## Calculated Poisson's ratio and band gap of crystals of space group Pa-3

We calculated the Poisson's ratio and band gap for 9 crystals of space group Pa-3 and collected the results in the table below. The method was PBEsol, and the program was the unnamed code. Keep in mind that PBEsol usually gives band gaps that are smaller than the measured values.

```
crystal	Poisson's ratio	band gap (eV)
TlHO2	0.358	0.0
AlHO2	0.224	5.4
PdSe2	0.389	0.0
AlAs	0.253	0.3
PtSe2	0.366	0.0
IrO2	0.297	0.0
HfO2	0.317	3.8
ScHO2	0.285	4.1
TiO2	0.320	1.4
```

- The highest Poisson's ratio in the table belonged to PdSe2, with 0.389, and the lowest to AlHO2, with 0.224.
- When we sorted the crystals by Poisson's ratio, the band gap mostly went the other way: where the Poisson's ratio was higher, the band gap was usually smaller.
- The trend breaks for HfO2 and AlAs. Although the Poisson's ratio of HfO2 is higher (0.317, compared with 0.253 for AlAs), the band gap of HfO2 is larger (3.8 eV, compared with 0.3 eV).
- A second case that broke the pattern involved TiO2 and IrO2. For TiO2 we obtained a Poisson's ratio of 0.320 and a band gap of 1.4 eV, and for IrO2 a Poisson's ratio of 0.297 and a band gap of 0.0 eV. So TiO2 had the higher Poisson's ratio, but its band gap was larger.
- A close look at HfO2 and TiO2 was useful. Their Poisson's ratio was almost equal, 0.317 and 0.320, yet the band gap was 3.8 eV for HfO2 and 1.4 eV for TiO2.